# Point defects in crystals that contain hafnium: maximum shift of a host atom and outward shift of the neighbours

This table gives calculated values of the maximum shift of a host atom and outward shift of the neighbours for 13 point defects in crystals that contain hafnium, obtained with PBE in VASP.

| crystal | crystal structure | defect | max. shift of a host atom (Å) | mean outward shift of neighbours (Å) |
|---|---|---|---|---|
| ZrHfO4 | P2_1/m | Zr-on-Hf antisite, cell of 24 atoms | 0.0 | 0.014 |
| Hf3TiSe8 | – | Se-on-Hf antisite, sheet, cell of 36 atoms | 0.1 | -0.034 |
| HfPdSi | Pnma | Pd-on-Hf antisite, cell of 24 atoms | 0.1 | -0.018 |
| Zr3HfO8 | I-42m | O vacancy (next to 2 Zr), cell of 23 atoms | 0.1 | -0.065 |
| Hf2Al4C5 | R-3m | C vacancy (next to 6 Hf), cell of 32 atoms | 0.1 | 0.112 |
| HfMoC | P3m1 | Hf vacancy, cell of 26 atoms | 0.1 | 0.121 |
| Hf2TiVO8 | Pm | V-on-Hf antisite (site 2 of 2), cell of 24 atoms | 0.2 | -0.114 |
| HfTiPb2O6 | P4mm | O vacancy (next to 1 Hf and 1 Ti), cell of 29 atoms | 0.3 | 0.141 |
| ZrHfSi2O8 | I-4m2 | Zr-on-Si antisite (site 2 of 2), cell of 36 atoms | 0.3 | 0.243 |
| ZrHf2TiO8 | I-4 | Hf vacancy (4-fold site), cell of 23 atoms | 0.4 | 0.284 |
| HfGeSn2O8 | Pm | Sn vacancy (site 2 of 2), cell of 23 atoms | 0.4 | 0.146 |
| Hf3N4 | I-43d | Hf vacancy, cell of 27 atoms | 0.6 | 0.290 |
| Hf3WO8 | Amm2 | Hf vacancy (site 1 of 2), cell of 23 atoms | 1.0 | 0.223 |

Crystals with a larger outward shift of the neighbours tend to have a larger maximum shift of a host atom. Compare the Zr-on-Hf antisite in ZrHfO4 (outward shift of the neighbours 0.014 Å, maximum shift of a host atom 0.0 Å) with the V-on-Hf antisite in Hf2TiVO8 (outward shift of the neighbours -0.114 Å, maximum shift of a host atom 0.2 Å). The outward shift of the neighbours is larger for the Zr-on-Hf antisite in ZrHfO4, but the maximum shift of a host atom is smaller, contrary to the tendency. The outward shift of the neighbours is largest for the Hf vacancy in Hf3N4 (0.290 Å) and smallest for the V-on-Hf antisite in Hf2TiVO8 (-0.114 Å).